For 9 crystals of space group I-42m that contain oxygen, I computed the volume per atom, band gap and formation energy with the unnamed code at the r2SCAN level, and the results are collected in the following table. The mean atomic mass is fixed by the formula of each crystal and is therefore not a calculated result.

<table>
<tr><th>crystal</th><th>volume per atom (Å³)</th><th>band gap (eV)</th><th>mean atomic mass (u)</th><th>formation energy (eV/atom)</th></tr>
<tr><td>SrTi2PbO6</td><td>12.054</td><td>2.26</td><td>49</td><td>-2.99</td></tr>
<tr><td>LaLuTi2O6</td><td>11.660</td><td>0.00</td><td>51</td><td>-3.39</td></tr>
<tr><td>KAg2AsO4</td><td>15.288</td><td>0.66</td><td>49</td><td>-1.15</td></tr>
<tr><td>BaCaZr2O6</td><td>13.955</td><td>4.26</td><td>46</td><td>-3.55</td></tr>
<tr><td>SrNb2PbO6</td><td>13.210</td><td>0.00</td><td>58</td><td>-2.64</td></tr>
<tr><td>ZrTi3O8</td><td>10.266</td><td>2.95</td><td>30</td><td>-3.35</td></tr>
<tr><td>Zr3TiO8</td><td>11.080</td><td>3.88</td><td>37</td><td>-3.63</td></tr>
<tr><td>GeSn3O8</td><td>10.830</td><td>1.80</td><td>46</td><td>-1.71</td></tr>
<tr><td>KLaHf2O6</td><td>13.633</td><td>4.57</td><td>63</td><td>-3.52</td></tr>
</table>

The table shows a general trend of smaller band gaps in crystals with higher formation energies. Compared with LaLuTi2O6, GeSn3O8 has a higher formation energy, -1.71 eV/atom against -3.39 eV/atom. Its band gap, however, is larger: 1.80 eV for GeSn3O8 and 0.00 eV for LaLuTi2O6.